Computed distance to the site's neighbours, maximum gap near the Fermi level and change in volume per atom for fluorine-doped crystals

The distance to the site's neighbours, maximum gap near the Fermi level and change in volume per atom of 13 fluorine-doped crystals fill the table below. None of these numbers is measured. The unnamed code computes them all with r2SCAN.

```
crystal     crystal structure                                                              defect  mean distance to neighbours (Å)  max. gap near the Fermi level (eV)  change in volume (%)
SiO2                 P4_2/mnm                                           F-doped, cell of 24 atoms                             1.99                                4.91                 4.530
Sc2O3                    C2/m                                           F-doped, cell of 30 atoms                             2.24                                4.18                 0.422
MgSiN2                 Pna2_1                                           F-doped, cell of 32 atoms                             1.87                                3.26                 1.362
La2Lu2Y2O9               P3m1                                           F-doped, cell of 45 atoms                             2.36                                2.69                 0.392
KClO3                  P2_1/m                                           F-doped, cell of 40 atoms                             2.04                                2.46                 0.443
TiO2                     Pnnm  F-doped, −1.5% biaxial strain in the (100) plane, cell of 48 atoms                             2.12                                2.33                 0.418
InHO2                  Pmn2_1                                           F-doped, cell of 32 atoms                             1.73                                2.28                 2.824
CuPN2                   I-42d                                           F-doped, cell of 32 atoms                             1.92                                1.71                 3.064
ZnCr2O4              I4_1/amd                                           F-doped, cell of 28 atoms                             2.15                                1.62                 1.677
FeSbO4                   Cmmm                                           F-doped, cell of 24 atoms                             2.17                                1.14                 1.711
Ni2SiO4                spinel                                           F-doped, cell of 28 atoms                             1.60                                1.02                 2.056
WMoO6                  P4/nmm                                           F-doped, cell of 32 atoms                             1.97                                0.48                -1.075
Cu2O                    Pn-3m                                           F-doped, cell of 24 atoms                             2.00                                0.34                 2.981
```

- The distance to the site's neighbours and the maximum gap near the Fermi level show no clear relation in this table.
- The distance to the site's neighbours barely separates F-doped SiO2 (1.99 Å) from F-doped Cu2O (2.00 Å). The maximum gap near the Fermi level does, with 4.91 eV against 0.34 eV.
- Between F-doped Cu2O, at 0.34 eV, and F-doped SiO2, at 4.91 eV, lie the maximum gaps near the Fermi level of all the other crystals.